Crystals that contain nickel: densities of states near the Fermi level

Here we list densities of states near the Fermi level for 14 crystals that contain nickel. The calculations used r2SCAN and were run in the unnamed code. The structures used here come from an earlier relaxation with PBEsol. Mean atomic mass comes from the chemical formula, not from the calculations.

```
crystal     structure  mean atomic mass (u)  DOS within 0.2 eV of the Fermi level (states/eV per atom)
Ni3RuSi3Ge         Pm                    54                                                      0.219
NiGe             Pnma                    66                                                      0.257
NbNiSi4          R-3m                    44                                                      0.350
NiPdSiGe       P2_1/m                    66                                                      0.351
Co2NiPdGe4         Pm                    72                                                      0.365
Ni3Ag3Sn2          Pm                    92                                                      0.450
FeNiB            Ima2                    42                                                      0.529
NiS         NiAs type                    45                                                      0.604
Ni3C             R-3c                    47                                                      0.616
La2InNi2       P4/mbm                   102                                                      0.623
Fe2Ni            Immm                    57                                                      0.651
Ti3Al2Ni3          Pm                    47                                                      0.820
Ni3Pd            Pmmm                    71                                                      1.193
Ni8CN          P4/mmm                    50                                                      1.225
```

Knowing the density of states near the Fermi level of a crystal here does not help predict its mean atomic mass. Among these crystals, the density of states near the Fermi level of Ni8CN is highest, at 1.225 states/eV per atom. The density of states near the Fermi level of Ni3RuSi3Ge is lowest, at 0.219 states/eV per atom. A similar density of states near the Fermi level does not mean a similar mean atomic mass. Ni3C and La2InNi2 have 0.616 states/eV per atom and 0.623 states/eV per atom, but 47 u and 102 u.